The values of transverse speed of sound and Poisson's ratio shown here for 11 crystals that contain copper come from MACE-MPA-0 calculations carried out in MACE.

| crystal | transverse speed of sound (km/s) | Poisson's ratio |
|---|---|---|
| Cs2K3CuTeO2 (P-4m2) | 1.62 | 0.31 |
| AlCu2Au (Pmmm) | 1.79 | 0.38 |
| CdCu2SnSe2S2 (Fmm2) | 1.92 | 0.35 |
| HfCd2Cu4SnS8 (Amm2) | 2.00 | 0.36 |
| MgCu2SiSe3S (Cm) | 2.25 | 0.34 |
| Mn2FeCu4Pt (Pmm2) | 2.47 | 0.32 |
| In2CuO4 (spinel) | 2.53 | 0.33 |
| Co5Cu (Cm) | 3.02 | 0.30 |
| Co3Ni4Cu (P3m1) | 3.07 | 0.31 |
| Ni7Cu (Fm-3m) | 3.16 | 0.31 |
| Co2NiCu (Cmmm) | 3.23 | 0.30 |

The Poisson's ratio and the transverse speed of sound run roughly against each other in this table, in that a higher Poisson's ratio usually comes with a lower transverse speed of sound. One exception is MgCu2SiSe3S against Cs2K3CuTeO2: MgCu2SiSe3S has the higher Poisson's ratio (0.34 against 0.31), yet its transverse speed of sound is higher, at 2.25 km/s compared with 1.62 km/s. The same happens with Ni7Cu and Co5Cu: Ni7Cu has the higher Poisson's ratio (0.31 vs 0.30), while its transverse speed of sound (3.16 km/s) is higher than that of Co5Cu (3.02 km/s). The transverse speed of sound is highest for Co2NiCu and lowest for Cs2K3CuTeO2, at 3.23 km/s and 1.62 km/s respectively. The mean transverse speed of sound is 3.15 km/s for the 3 crystals that contain nickel and 2.20 km/s for all the others.

Bear in mind that such calculations cannot tell us whether each of these crystals can be made, and some exist only on paper.